## Calculated surface energy and density of states near the Fermi level of films with (010) faces that contain germanium

The table lists the surface energy and density of states near the Fermi level of 10 films with (010) faces that contain germanium, calculated with PBE in CP2K.

```
crystal,crystal structure,film,surface energy (J/m²),DOS within 0.2 eV of the Fermi level (states/eV per atom)
PtIrSiGe(010),P2_1/m,5.5 Å,1.629,0.50
NiPdGe2(010),P2_1/m,3.6 Å,0.987,0.62
TiPtSiGe(010),Pmc2_1,19.6 Å,1.384,0.66
WMoSi3Ge(010),Amm2,4.6 Å,2.025,0.68
TiNbGe2(010),Cmmm,9.5 Å,1.040,0.70
TiGe2(010),Fddd,13.0 Å,1.272,0.49
MoGe2(010),Pnma,5.2 Å,1.655,0.52
NiPdSiGe(010),P2_1/m,6.9 Å,1.335,0.48
TiTaSiGe(010),Cm,7.1 Å,1.718,0.80
WSiGe(010),Fmm2,20.9 Å,1.880,0.45
```

In the table, NiPdGe2(010) has the lowest surface energy, 0.987 J/m², and WMoSi3Ge(010) the highest, 2.025 J/m². No systematic dependence of the density of states near the Fermi level on the surface energy is apparent. Crystals that contain silicon, 6 in total, average 1.662 J/m² in surface energy. The remaining crystals average 1.238 J/m².